Data for films that contain sulfur: band gap, ionisation energy and electron affinity

The table lists the band gap, ionisation energy and electron affinity of 7 films that contain sulfur, calculated with optB88-vdW in CP2K. Crystal structures were relaxed beforehand with r2SCAN.

| crystal | crystal structure | film | band gap (eV) | ionisation energy (eV) | electron affinity (eV) |
|---|---|---|---|---|---|
| Pb2TeS(11-20) | R-3m | 10.9 Å | 0.209 | 4.48 | 4.3 |
| KHgS(001) | C2/m | 14.2 Å | 1.065 | 3.33 | 2.3 |
| HfSnS4(110) | Imma | 10.3 Å | 1.117 | 6.41 | 5.3 |
| ZrS2(100) | Pca2_1 | 12.8 Å | 1.208 | 4.56 | 3.4 |
| ZnHgSeS(11-20) | P3m1 | 6.1 Å | 1.603 | 6.07 | 4.5 |
| Ba2S3(110) | I4_1md | 4.2 Å | 1.706 | 4.29 | 2.6 |
| Zn3SeS2(010) | Imm2 | 5.8 Å | 2.022 | 5.90 | 3.9 |

Crystals with a higher ionisation energy tend to have a larger electron affinity. An exception is ZrS2(100): its ionisation energy is higher than that of Pb2TeS(11-20) (4.56 eV against 4.48 eV), yet its electron affinity is smaller (3.4 eV against 4.3 eV).